Calculated bulk moduli of 9 crystals that contain selenium (LDA, the unnamed code). Mean atomic masses follow from the formulas, not from the calculations.

```
crystal          bulk modulus (GPa)  mean atomic mass (u)
SiSe2 (Ibam)                     13                 62.01
GeSe2 (I-42d)                    18                 76.86
TaSe2 (P-3m1)                    44                112.96
MgSe (F-43m)                     51                 51.64
ZrTeSe (P4/nmm)                  65                 99.27
Ta2Se (P4/nmm)                   68                146.96
ZnSe (F-43m)                     72                 72.18
SeS (Fm-3m)                      94                 55.52
PdAsSe (P2_13)                  123                 86.77
```

These entries show no clear dependence of the bulk modulus on the mean atomic mass. PdAsSe has the highest bulk modulus (123 GPa), SiSe2 the lowest bulk modulus (13 GPa).